**Crystals that contain tantalum: volume per atom and density**

The volume per atom and density of 11 crystals that contain tantalum were calculated with rSCAN in VASP and are listed below. The column of mean atomic mass is derived from the formula alone.

```
crystal       structure  volume per atom (Å³)  density (g/cm³)  mean atomic mass (u)
TaNbRu2          P4/mmm                  15.9            12.47                119.00
TaCr2WP4           Amm2                  13.6             9.02                 74.08
TaNbN2               Pc                  10.9            11.48                 75.47
TaN              I4_1md                  10.8            15.01                 97.48
TaNbN2            P-6m2                  10.8            11.60                 75.47
Ta2NbB6            R-3m                   9.2            10.43                 57.74
Ta2RuW          Heusler                  16.2            16.56                161.70
TaFeBi     half-Heusler                  18.3            13.45                148.59
Ti2TaN3             R32                  10.1             8.76                 53.12
TaCoRu2          P4/mmm                  13.6            13.45                110.51
TaAlSn2O6        P4/mmm                  12.0             7.52                 54.13
```

Of all entries, TaFeBi has the largest volume per atom and Ta2NbB6 the smallest: 18.3 Å³ and 9.2 Å³. In most cases, the crystal with the larger volume per atom also has the higher mean atomic mass. Counterexample: TaCr2WP4 and TaN. Volume per atom: 13.6 Å³ and 10.8 Å³. Mean atomic mass: 74.08 u and 97.48 u. So TaCr2WP4 has the larger volume per atom and yet the lower mean atomic mass. Average volume per atom of the 4 crystals that contain nitrogen: 10.7 Å³. Of the others: 14.1 Å³.